The table below lists 9 point defects in crystals that contain lanthanum with their distance to the site's neighbours and change in volume per atom, all of them calculated with r2SCAN in VASP.

```
crystal,crystal structure,defect,mean distance to neighbours (Å),change in volume (%)
La2O3,P-3m1,"Si-doped, cell of 30 atoms",2.9693,4.88
LaCuSeO,P4/nmm,12.5% Sr,2.4829,1.41
LaSi2,I4_1/amd,"Sr-doped, cell of 30 atoms",3.2703,0.43
LaAuSn,P6_3mc,"25% Li, +1.2% biaxial strain in the (0001) plane",3.1058,0.25
LaTi2BiO6,R32,"N-doped, cell of 30 atoms",1.9501,0.10
LaCeO2,R-3m,"Sr-doped, cell of 28 atoms",2.5470,0.01
La3Au3Bi4,I-43d,"Se-doped, cell of 40 atoms",2.9514,-0.25
La3In8Pb,Pmmm,12.5% Cd,3.3628,-0.31
La2Ti2SiO9,C2/m,"Y-doped, cell of 28 atoms",2.4231,-2.19
```

Of all the crystals here, the distance to the site's neighbours is largest for La3In8Pb with 12.5% Cd (3.3628 Å) and smallest for N-doped LaTi2BiO6 (1.9501 Å). As far as this table goes, the distance to the site's neighbours and the change in volume per atom have no clear connection.